**Table of films that contain copper with maximum atomic spin moment, work function and surface energy**

We tabulate the maximum atomic spin moment, work function and surface energy for 11 films that contain copper. Every entry was calculated. The method is PBEsol, and the program is the unnamed code.

| crystal | crystal structure | film | max. spin moment of an atom (μB) | work function (eV) | surface energy (J/m²) |
|---|---|---|---|---|---|
| BaCuF4(010) | Cmc2_1 | 14.3 Å | 0.734 | 5.859 | 0.3 |
| Ni3Cu(111) | Cu3Au type | 4.0 Å | 0.584 | 5.144 | 2.1 |
| NiCu(10-10) | R-3m | 5.7 Å | 0.593 | 4.871 | 2.3 |
| CoNiCu4(11-20) | R-3m | 5.7 Å | 1.690 | 4.819 | 1.5 |
| CoCu3(001) | Cmcm | 7.0 Å | 1.670 | 4.716 | 2.1 |
| AlCoCu(110) | I4mm | 4.0 Å | 1.121 | 4.546 | 1.9 |
| CoCu2Ag(11-20) | P-6m2 | 3.9 Å | 1.847 | 4.532 | 1.6 |
| CoCu2Ru(11-20) | P3m1 | 3.9 Å | 1.736 | 4.465 | 2.5 |
| FeNiCu(11-20) | P3m1 | 5.0 Å | 2.825 | 4.441 | 2.4 |
| Al2Co3Cu3(10-10) | R-3m | 3.5 Å | 1.418 | 4.389 | 2.2 |
| Sr2FeCuSO3(100) | P4/nmm | 3.8 Å | 3.480 | 3.768 | 0.8 |

The work function mostly falls as the maximum atomic spin moment grows. A few crystals may break this pattern. An exception: CoCu2Ag(11-20) has a maximum atomic spin moment of 1.847 μB, above the 1.418 μB of Al2Co3Cu3(10-10). Its work function, 4.532 eV, is larger than the 4.389 eV of Al2Co3Cu3(10-10).

CoNiCu4(11-20) and AlCoCu(110) likewise go against the tendency. The maximum atomic spin moment of CoNiCu4(11-20) (1.690 μB) is larger than that of AlCoCu(110) (1.121 μB). Even so, the work function of CoNiCu4(11-20) (4.819 eV) is larger than that of AlCoCu(110) (4.546 eV). The largest work function belongs to BaCuF4(010), with 5.859 eV. The smallest belongs to Sr2FeCuSO3(100), with 3.768 eV.